# Calculated minimum direct gaps of crystals of three elements

The table below lists the minimum direct gaps of 7 crystals of three elements, as calculated with PBEsol in FLEUR. The column for mean atomic mass requires no calculation, since it is determined by the formula.

```
crystal,structure,mean atomic mass (u),minimum direct gap (eV)
TiSiO4,Cmmm,23.32,1.1
LiSb3O8,P2_1/c,41.68,1.2
Cd3Br4F2,I4/mmm,77.20,1.7
La3ReO8,Cmcm,60.91,1.9
CsInS2,R-3m,77.96,2.0
Ca2IN,R-3m,55.27,2.3
BaIF,half-Heusler,94.41,4.8
```

On the whole, mean atomic mass and minimum direct gap move in the same direction across the table, although individual crystals depart from this. The comparison of Cd3Br4F2 with Ca2IN runs against this tendency. Although the mean atomic mass of Cd3Br4F2 is higher, at 77.20 u compared with 55.27 u, its minimum direct gap of 1.7 eV is smaller than the 2.3 eV of Ca2IN. For the 3 entries that contain oxygen, the mean minimum direct gap amounts to 1.4 eV, as against 2.7 eV for the remainder.